This brief covers 9 crystals that contain tungsten. Their elastic constant C11, density of states near the Fermi level and Debye temperature, as listed in the table, were calculated with r2SCAN in the unnamed plane-wave code.

```json
[
  {"crystal": "K2WCl6", "structure": "Fm-3m", "C11 (GPa)": 25, "DOS within 0.2 eV of the Fermi level (states/eV per atom)": 1.16, "elastic Debye temperature (K)": 176.7},
  {"crystal": "SrNiWAs2", "structure": "I-4m2", "C11 (GPa)": 120, "DOS within 0.2 eV of the Fermi level (states/eV per atom)": 0.72, "elastic Debye temperature (K)": 217.4},
  {"crystal": "Al5RhW2", "structure": "P4/mmm", "C11 (GPa)": 256, "DOS within 0.2 eV of the Fermi level (states/eV per atom)": 0.59, "elastic Debye temperature (K)": 424.2},
  {"crystal": "TiAlCuW", "structure": "F-43m", "C11 (GPa)": 206, "DOS within 0.2 eV of the Fermi level (states/eV per atom)": 0.78, "elastic Debye temperature (K)": 327.4},
  {"crystal": "WN", "structure": "NiAs type", "C11 (GPa)": 612, "DOS within 0.2 eV of the Fermi level (states/eV per atom)": 0.63, "elastic Debye temperature (K)": 421.3},
  {"crystal": "Nb5Cr4W", "structure": "P4/mmm", "C11 (GPa)": 363, "DOS within 0.2 eV of the Fermi level (states/eV per atom)": 0.90, "elastic Debye temperature (K)": 335.3},
  {"crystal": "Nb3W5", "structure": "R32", "C11 (GPa)": 350, "DOS within 0.2 eV of the Fermi level (states/eV per atom)": 0.74, "elastic Debye temperature (K)": 292.8},
  {"crystal": "Ta2WN3", "structure": "P-62m", "C11 (GPa)": 502, "DOS within 0.2 eV of the Fermi level (states/eV per atom)": 0.44, "elastic Debye temperature (K)": 477.1},
  {"crystal": "Ta2CuW", "structure": "P4/mmm", "C11 (GPa)": 318, "DOS within 0.2 eV of the Fermi level (states/eV per atom)": 0.84, "elastic Debye temperature (K)": 267.8}
]
```

Of all entries, the density of states near the Fermi level is highest for K2WCl6, at 1.16 states/eV per atom, and lowest for Ta2WN3, at 0.44 states/eV per atom. The table shows Debye temperature and density of states near the Fermi level moving in opposite directions: where the Debye temperature is higher, the density of states near the Fermi level is mostly lower. The tendency does not hold for Nb5Cr4W compared with SrNiWAs2. Although the Debye temperature of Nb5Cr4W is higher, 335.3 K as opposed to 217.4 K, its density of states near the Fermi level of 0.90 states/eV per atom is higher than the 0.72 states/eV per atom of SrNiWAs2.